### Calculated effective electron mass and band gap for crystals that contain oxygen

Calculations with PBE in FLEUR were carried out for 8 crystals that contain oxygen, and the resulting effective electron mass and band gap are tabulated below. The crystal structures were relaxed with rev-vdW-DF2 before these calculations. The mean atomic mass is not a calculated result but follows from the formula.

| crystal | structure | mean atomic mass (u) | electron mass (mₑ) | band gap (eV) |
|---|---|---|---|---|
| CdSn3O4 | C2/m | 67 | 0.50 | 0.6 |
| BaSnO2 | P4mm | 72 | 0.45 | 0.9 |
| MgGeO2 | P4/nmm | 32 | 0.45 | 1.0 |
| SrSnO2 | P4mm | 60 | 0.37 | 1.1 |
| GePbO2 | P4/nmm | 78 | 0.33 | 1.4 |
| GePbO2 | P4mm | 78 | 0.29 | 1.0 |
| SnPbO2 | P4mm | 89 | 0.28 | 0.7 |
| GeSnO2 | P4mm | 56 | 0.28 | 0.7 |

Among the crystals listed, the band gap is largest for GePbO2 (P4/nmm) at 1.4 eV and smallest for CdSn3O4 at 0.6 eV. The effective electron mass and the band gap do not appear to be related in any clear way here.